**Calculated ionisation energy, mean nearest-neighbour distance and surface energy for films that contain aluminium**

The table lists 9 films that contain aluminium with their ionisation energy, mean nearest-neighbour distance and surface energy. I calculated all values with PBE in VASP 6.6.1.

```
crystal,crystal structure,film,ionisation energy (eV),mean nearest-neighbour distance (Å),surface energy (J/m²)
LaAlO3(100),I4/mcm,10.8 Å,6.138,1.9860,1.17
AlAuC2N4(010),C2/m,4.8 Å,5.785,1.4174,0.18
Al2InP3(100),Imm2,8.0 Å,5.618,2.3846,0.75
Al5AsP4(11-20),R3m,5.9 Å,5.501,2.3644,0.90
AlGaSbAs(11-20),P3m1,4.2 Å,5.359,2.4855,0.38
Al4GaAs4P(11-20),R3m,8.0 Å,5.342,2.4280,0.69
Al3Ga2As5(100),Imm2,8.1 Å,5.202,2.4619,0.65
AlInSbP(11-20),P3m1,8.6 Å,5.121,2.4827,0.44
Al2SbAs(11-20),R3m,10.6 Å,4.968,2.5225,0.55
```

The highest ionisation energy in the table belongs to LaAlO3(100), at 6.138 eV, and the lowest to Al2SbAs(11-20), at 4.968 eV. On the whole, a larger mean nearest-neighbour distance mostly comes with a lower ionisation energy here. AlGaSbAs(11-20) and Al3Ga2As5(100) do not fit the tendency. With 2.4855 Å against 2.4619 Å, AlGaSbAs(11-20) has the larger mean nearest-neighbour distance, while its ionisation energy of 5.359 eV is higher than the 5.202 eV of Al3Ga2As5(100).